The elastic constant C13 and formation energy of 10 crystals that contain strontium were computed at the MACE-MPA-0 level with MACE. The table below collects the results.

```
crystal       structure  C13 (GPa)  formation energy (eV/atom)
SrAl2SnO6         P-3m1      140.0                       -2.51
Sr3HfTi2O9        P-3m1      103.2                       -3.37
Sr2NbGaO6        P4/mmm       88.6                       -2.77
Sr2ZrNbO6        P4/mmm       82.0                       -3.11
SrZrNi2Sb2          R3m       37.8                       -0.68
SrCaCu2O4        P4/mmm       36.4                       -1.88
SrSnPb         P6_3/mmc       25.2                       -0.41
Cs2Sr2Br3Cl3      P-4m2        6.5                       -2.28
KSr2AsCl2         P-6m2        5.9                       -1.75
Sr3SiS             P3m1        1.4                       -0.76
```

Of all entries, the formation energy of SrSnPb was highest (-0.41 eV/atom), and that of Sr3HfTi2O9 was lowest (-3.37 eV/atom). Elastic constant C13 and formation energy tended to move in opposite directions: where the elastic constant C13 was higher, the formation energy was mostly lower. SrZrNi2Sb2 and Cs2Sr2Br3Cl3 did not follow this tendency. SrZrNi2Sb2 had the higher elastic constant C13 of the two (37.8 GPa against 6.5 GPa), but its formation energy of -0.68 eV/atom was higher than the -2.28 eV/atom of Cs2Sr2Br3Cl3. SrAl2SnO6 and Sr2ZrNbO6 formed a further exception: SrAl2SnO6 had the higher elastic constant C13 of the two (140.0 GPa against 82.0 GPa), yet its formation energy of -2.51 eV/atom was higher than the -3.11 eV/atom of Sr2ZrNbO6. Averaged over the 5 crystals that contain oxygen, the formation energy was -2.73 eV/atom. For the remaining crystals the mean was -1.18 eV/atom.